### Crystals that contain antimony: Young's modulus and entropy at 298 K

To get a feel for how such data can be read, we start from a table of 9 crystals that contain antimony. Their Young's modulus and entropy at 298 K were calculated with PET-OMAD-S in UPET.

| crystal | structure | Young's modulus (GPa) | entropy at 298 K (J/(K·mol of atoms)) |
|---|---|---|---|
| Al3Sb2P | I-4m2 | 80 | 29.6 |
| SrSb2O6 | P-31m | 116 | 20.4 |
| Ga4SbN3 | P-43m | 149 | 24.7 |
| Y2SbP | P4/mmm | 109 | 35.0 |
| Ta6SnSb | Pm-3 | 204 | 38.0 |
| Sr3SbN | Pm-3m | 102 | 39.3 |
| TiNiSb | half-Heusler | 121 | 32.8 |
| YSc3Pt4Sb4 | P-43m | 143 | 36.1 |
| BeSnSb2 | I-42d | 66 | 35.5 |

If we compare the Young's modulus with the entropy at 298 K, no clear pattern appears in these data. Of all the crystals listed, Sr3SbN has the highest entropy at 298 K (39.3 J/(K·mol of atoms)) and SrSb2O6 the lowest (20.4 J/(K·mol of atoms)).